**Calculated elastic constant C44, elastic constant C33 and bulk modulus of crystals that contain germanium**

Here you find 11 crystals that contain germanium with their elastic constant C44, elastic constant C33 and bulk modulus, each calculated with MACE-MPA-0 in MACE.

```
crystal      structure  C44 (GPa)  C33 (GPa)  bulk modulus (GPa)
HgGeSb2            R3m       9.48       53.9                  41
BaSrZn2Ge2       P-6m2      23.14       63.7                  43
GeSn              R-3m      15.42       97.1                  48
ZnGeP2           P-4m2      44.43      102.9                  70
Zn3GeO4         P4/mmm      39.08      187.2                 141
TaNbGe2           R-3m     106.10      174.8                 145
NiPd2RuGe2       P-4m2      32.70      236.9                 148
Ti2GePbO6       P4/mmm      70.30      269.8                 166
Ti3Co3Si2Ge      P-62m     115.78      234.2                 182
TaNi6SiGe          P-6      49.39      223.8                 185
VIrRuGe           P4mm      53.53      326.9                 232
```

The elastic constant C33 ranges from 53.9 GPa for HgGeSb2 up to 326.9 GPa for VIrRuGe. As the bulk modulus rises, the elastic constant C33 tends to rise too. The tendency breaks for TaNi6SiGe and NiPd2RuGe2. With 185 GPa against 148 GPa, the bulk modulus of TaNi6SiGe is higher, yet its elastic constant C33 (223.8 GPa) is lower than that of NiPd2RuGe2 (236.9 GPa).